# Computed values of volume per atom and minimum direct gap for crystals of space group P-3m1

I used VASP 6.6.1 with r2SCAN to calculate the volume per atom and minimum direct gap for 12 crystals of space group P-3m1. The table gives the values I obtained. The mean atomic mass follows from the formula of each crystal and was not obtained from the calculations.

| crystal | volume per atom (Å³) | minimum direct gap (eV) | mean atomic mass (u) |
|---|---|---|---|
| YAl5N6 | 9.235 | 1.60 | 26 |
| Al7InN8 | 9.022 | 4.53 | 26 |
| Ca2NF | 15.691 | 1.94 | 28 |
| ZrTi2O6 | 9.841 | 2.15 | 31 |
| MgHfAl2O6 | 10.418 | 2.73 | 35 |
| Ga2O3 | 10.623 | 2.96 | 37 |
| Sc2Ga3InN6 | 10.633 | 2.19 | 41 |
| Ba3MgNb2O9 | 13.696 | 3.48 | 51 |
| Y2SeO2 | 17.311 | 2.91 | 58 |
| YBiO3 | 14.487 | 2.75 | 69 |
| SrAg2S2 | 22.307 | 1.24 | 73 |
| SrMg2Sb2 | 30.429 | 2.09 | 76 |

When I compared the mean atomic mass with the volume per atom, a higher mean atomic mass was most of the time linked to a larger volume per atom. I noticed at least one case that does not fit. With 37 u, the mean atomic mass of Ga2O3 is higher than the 28 u of Ca2NF, but the volume per atom of Ga2O3 is smaller, at 10.623 Å³ against 15.691 Å³.